Computed density and volume per atom for a set of crystals of two elements

Listed below are 13 crystals of two elements together with their density and volume per atom, as calculated with PBE in the unnamed code. Only the mean atomic mass is not a calculated quantity here. It is determined by the chemical formula.

```
crystal	structure	density (g/cm³)	mean atomic mass (u)	volume per atom (Å³)
GeSe	rock salt	5.54	75.80	22.7
FePb	CsCl type	11.13	131.52	19.6
ReBi2	Pnnm	13.09	201.39	25.6
SrCr	CsCl type	3.55	69.81	32.7
ReBi2	Pn-3m	9.46	201.39	35.4
Ca2W	cubic Laves	5.97	88.00	24.5
Ti3S2	R32	4.17	41.54	16.6
PdCl	CsCl type	6.88	70.94	17.1
NaH4	Cmmm	0.96	5.40	9.3
AlO	P4_2/mmc	3.19	21.49	11.2
Si4Ge3	R3	3.61	47.18	21.7
Si3C	Pmn2_1	2.75	24.07	14.5
PtB10	P4/mmm	5.46	27.56	8.4
```

On the whole, the volume per atom is larger in crystals whose mean atomic mass is higher, although not in every case. Compare FePb with SrCr. Although FePb has the higher mean atomic mass (131.52 u versus 69.81 u), its volume per atom of 19.6 Å³ is smaller than that of SrCr, which is 32.7 Å³. With a mean atomic mass of 69.81 u for SrCr and 70.94 u for PdCl, the two crystals are close in this respect, but their volume per atom values of 32.7 Å³ and 17.1 Å³ are clearly apart.